I calculated the density of states near the Fermi level, change in volume per atom and distance to the site's neighbours of 12 point defects in crystals that contain hydrogen with PBEsol, using GPAW, and put the results in the table below.

| crystal | crystal structure | defect | DOS within 0.4 eV of the Fermi level (states/eV per atom) | change in volume (%) | mean distance to neighbours (Å) |
|---|---|---|---|---|---|
| AlFe3H | Pm-3m | 14.3% Cd | 0.71 | 1.59 | 2.64 |
| NaZnH3 | cubic perovskite | Cd-doped, cell of 40 atoms | 0.11 | 0.75 | 2.60 |
| ScTaH2 | Pmmm | 25% Bi, −0.75% biaxial strain in the (001) plane | 0.46 | 4.47 | 2.45 |
| Hf2HC | R-3m | P-doped, cell of 28 atoms | 0.44 | 3.44 | 2.44 |
| LuH2 | fluorite | C-doped, cell of 24 atoms | 0.16 | 3.79 | 2.17 |
| MoH | P4_2/mmc | 25% F | 0.51 | 11.94 | 2.14 |
| TaVH | Cm | 25% Nb | 0.63 | −0.19 | 2.05 |
| TiH2 | fluorite | F-doped, cell of 24 atoms | 0.53 | 4.21 | 2.01 |
| ScTiH4 | R-3m | Nb-doped, cell of 24 atoms | 0.33 | 1.00 | 1.95 |
| HfH2 | I4/mmm | W-doped, cell of 48 atoms | 0.25 | −1.07 | 1.93 |
| MgNiH2 | P4/mmm | 25% Zn, +1% biaxial strain in the (001) plane | 0.18 | 5.70 | 1.88 |
| V2H | I4_1/amd | 12.5% Ni | 0.70 | −2.24 | 1.82 |

Of all the entries, AlFe3H with 14.3% Cd comes out with the highest density of states near the Fermi level (0.71 states/eV per atom), while the lowest density of states near the Fermi level belongs to Cd-doped NaZnH3 (0.11 states/eV per atom). As far as I can tell, the change in volume per atom doesn't follow the density of states near the Fermi level here, in either direction.